Computed volume per atom, maximum zone-centre phonon frequency without LO shift and minimum optical phonon frequency of selected crystals that contain lead

The volume per atom, maximum zone-centre phonon frequency without LO shift and minimum optical phonon frequency of 6 crystals that contain lead are given in the table below. None of these values is measured: each was calculated with PW91 in SIESTA.

```json
[
  {"crystal": "BaZr2PbO6 (Pmm2)", "volume per atom (Å³)": 15.03, "max. phonon at Γ, no LO shift (cm⁻¹)": 702.7, "min. optical phonon at Γ (cm⁻¹)": 49.6},
  {"crystal": "Mg2Pb (antifluorite)", "volume per atom (Å³)": 27.69, "max. phonon at Γ, no LO shift (cm⁻¹)": 179.1, "min. optical phonon at Γ (cm⁻¹)": 157.8},
  {"crystal": "PbO2 (rutile)", "volume per atom (Å³)": 15.33, "max. phonon at Γ, no LO shift (cm⁻¹)": 569.5, "min. optical phonon at Γ (cm⁻¹)": -93.6},
  {"crystal": "PdPbS2 (Imma)", "volume per atom (Å³)": 23.01, "max. phonon at Γ, no LO shift (cm⁻¹)": 343.8, "min. optical phonon at Γ (cm⁻¹)": 24.0},
  {"crystal": "Ba2SnPbO6 (P4/mmm)", "volume per atom (Å³)": 15.88, "max. phonon at Γ, no LO shift (cm⁻¹)": 613.0, "min. optical phonon at Γ (cm⁻¹)": 59.4},
  {"crystal": "SrTi2PbO6 (Fm-3m)", "volume per atom (Å³)": 12.32, "max. phonon at Γ, no LO shift (cm⁻¹)": 804.7, "min. optical phonon at Γ (cm⁻¹)": -122.1}
]
```

Looking at the maximum zone-centre phonon frequency without LO shift, the two ends of the range are SrTi2PbO6 at 804.7 cm⁻¹ and Mg2Pb at 179.1 cm⁻¹. There is a general tendency for the volume per atom to be smaller where the maximum zone-centre phonon frequency without LO shift is higher. Ba2SnPbO6 and PbO2 are a case where the tendency fails, since Ba2SnPbO6 has the higher maximum zone-centre phonon frequency without LO shift (613.0 cm⁻¹ compared with 569.5 cm⁻¹) but a volume per atom that is larger (15.88 Å³ compared with 15.33 Å³).

Any negative entry among the phonon frequencies listed here represents an imaginary frequency, and this shows that the structure is unstable in its present form. It should be remembered that these calculations cannot tell us whether every one of these crystals can be made. Some are known only on paper.